Here we consider 6 single layers and report their maximum atomic spin moment and mean nearest-neighbour distance, which were calculated at the PBE level with VASP.

```
crystal    max. spin moment of an atom (μB)  mean nearest-neighbour distance (Å)
ZrTiVS6                                0.97                               2.4211
Ti2Br3Cl3                              0.86                               2.4908
VMoTe2Se2                              0.76                               2.5784
Cr2GePbI2                              3.92                               2.7888
CrClO                                  2.86                               2.1073
CrIO                                   2.92                               2.2283
```

The largest mean nearest-neighbour distance in the table belongs to Cr2GePbI2 (2.7888 Å), and the smallest to CrClO (2.1073 Å). Within this table, the mean nearest-neighbour distance and the maximum atomic spin moment show no clear relation to each other.